### The ionisation energy, minimum direct gap and electron affinity of sheets that contain arsenic from calculation

For 10 sheets that contain arsenic, the ionisation energy, minimum direct gap and electron affinity were computed with VASP 6.6.1 using HSE06. The values are collected in the table below. Geometries were taken from an earlier relaxation with PBEsol.

```
crystal     ionisation energy (eV)  minimum direct gap (eV)  electron affinity (eV)
SbAsI6                       6.454                      2.8                    3.77
AlBAs2                       5.485                      2.2                    3.28
BiAsTe2Se                    5.298                      1.4                    4.37
AsCl3                        7.854                      4.1                    3.96
As2S3                        6.264                      2.9                    3.41
BAs                          5.182                      1.2                    4.01
CdSnAs2S6                    6.156                      2.3                    4.19
BiAsTeSe2                    5.854                      1.4                    4.75
Sb2As2Te5S                   4.774                      0.9                    4.02
As2Te2Se                     5.277                      1.6                    3.90
```

The table shows a general tendency for the minimum direct gap to rise with the ionisation energy, even if individual crystals depart from it. A comparison of BiAsTeSe2 with As2Te2Se runs the other way. With 5.854 eV against 5.277 eV, the ionisation energy of BiAsTeSe2 is higher, while its minimum direct gap, 1.4 eV against 1.6 eV, is smaller. The 4 crystals that contain tellurium have a mean ionisation energy of 5.301 eV, compared with 6.232 eV for the rest. At the upper end of the ionisation energy values stands AsCl3 with 7.854 eV. The lower end is held by Sb2As2Te5S, with 4.774 eV.